## Computed densities of states near the Fermi level for a set of crystals of space group Pnnm

The entries of the following table give the densities of states near the Fermi level of 7 crystals of space group Pnnm, as computed with LDA (VWN) in FLEUR MaX-R8.1. The crystal structures were not relaxed with the method used for the properties but, in a preceding step, with PBE. The column for the mean atomic mass requires no calculation, as its values are determined by the chemical formula alone.

<table>
<tr><th>crystal</th><th>DOS within 0.2 eV of the Fermi level (states/eV per atom)</th><th>mean atomic mass (u)</th></tr>
<tr><td>Ge2Sn</td><td>0.513</td><td>88.0</td></tr>
<tr><td>CuSe2</td><td>0.496</td><td>73.8</td></tr>
<tr><td>CuAs2</td><td>0.434</td><td>71.1</td></tr>
<tr><td>PtGe2</td><td>0.376</td><td>113.4</td></tr>
<tr><td>SiGe2</td><td>0.344</td><td>57.8</td></tr>
<tr><td>In2B</td><td>0.332</td><td>80.1</td></tr>
<tr><td>AgAs2</td><td>0.265</td><td>85.9</td></tr>
</table>

At 0.513 states/eV per atom, the density of states near the Fermi level of Ge2Sn is highest among these crystals, and at 0.265 states/eV per atom, that of AgAs2 is lowest. No clear relation between the mean atomic mass and the density of states near the Fermi level is apparent in this table.